For 9 crystals that contain niobium we calculated the volume per atom, density and formation energy with PET-OMAD-S, using UPET 0.3.1. The results are collected in the table below. Note for newcomers: the mean atomic mass column comes from the chemical formula, not from the calculations.

\begin{tabular}{lrrrr}
\hline
crystal & volume per atom (Å³) & density (g/cm³) & formation energy (eV/atom) & mean atomic mass (u) \\
\hline
NbAg (CsCl type) & 17.410 & 9.57 & 0.53 & 100 \\
Nb3Ga (Pm-3n) & 16.798 & 8.61 & -0.20 & 87 \\
TaNb5C6 (Pmm2) & 11.320 & 8.77 & -0.26 & 60 \\
YNbV5Sn6 (Cmm2) & 18.468 & 7.95 & -0.30 & 88 \\
Nb3Al8 (C2/m) & 15.896 & 4.70 & -0.36 & 45 \\
ZrNb2Si2N5 (R3m) & 9.840 & 6.80 & -0.93 & 40 \\
Nb3AsP2 (Cm) & 16.109 & 7.14 & -0.98 & 69 \\
TaNb3N4 (C2) & 10.674 & 10.03 & -1.29 & 64 \\
TaNb5N6 (Cm) & 10.447 & 9.66 & -1.33 & 61 \\
\hline
\end{tabular}

The largest volume per atom in the table belongs to YNbV5Sn6, and the smallest volume per atom belongs to ZrNb2Si2N5. The table shows a positive tendency between mean atomic mass and volume per atom. A higher mean atomic mass mostly comes with a larger volume per atom. TaNb3N4 and Nb3Al8 go against this tendency. The mean atomic mass of TaNb3N4 (64 u) is higher than that of Nb3Al8 (45 u), yet its volume per atom (10.674 Å³) is smaller than the volume per atom of Nb3Al8 (15.896 Å³).